Below are 11 bismuth-doped crystals that contain nitrogen with their substitution energy and distance to the site's neighbours, all calculated with r2SCAN using the unnamed plane-wave code.

\begin{tabular}{lrrrr}
\hline
crystal & crystal structure & defect & substitution energy (eV) & mean distance to neighbours (Å) \\
\hline
TaNO & C2/m & Bi-doped, cell of 48 atoms & 7.677 & 2.193 \\
PtN2 & Pa-3 & Bi-doped, cell of 24 atoms & 3.660 & 2.281 \\
Zr2Ti3N5 & R-3m & Bi-doped, cell of 40 atoms & 8.268 & 2.375 \\
TiTaNb2N4 & P3m1 & Bi-doped, cell of 32 atoms & 7.544 & 2.394 \\
TiNb2N3 & Cmcm & Bi-doped, cell of 24 atoms & 8.054 & 2.403 \\
Ta3Nb5N8 & Pm & Bi-doped, cell of 32 atoms & 6.925 & 2.409 \\
NbN & NiAs type & Bi-doped, cell of 36 atoms & 6.834 & 2.415 \\
TaNb5N6 & Cm & Bi-doped, cell of 36 atoms & 6.794 & 2.418 \\
TaNbN2 & P-6m2 & Bi-doped, cell of 36 atoms & 6.705 & 2.425 \\
HfTi4N4 & I4/m & Bi-doped, cell of 36 atoms & 8.268 & 2.439 \\
Ti2AlN & P6\_3/mmc & Bi-doped, cell of 32 atoms & 5.456 & 2.698 \\
\hline
\end{tabular}

Of these, Bi-doped Ti2AlN has the largest distance to the site's neighbours (2.698 Å) and Bi-doped TaNO the smallest distance to the site's neighbours (2.193 Å). Sorting by substitution energy does not sort the crystals by distance to the site's neighbours in any clear way. The 5 crystals that contain titanium have a mean distance to the site's neighbours of 2.462 Å, the others one of 2.357 Å. Each defect is neutral, and its energy is taken for atoms exchanged with the pure elements.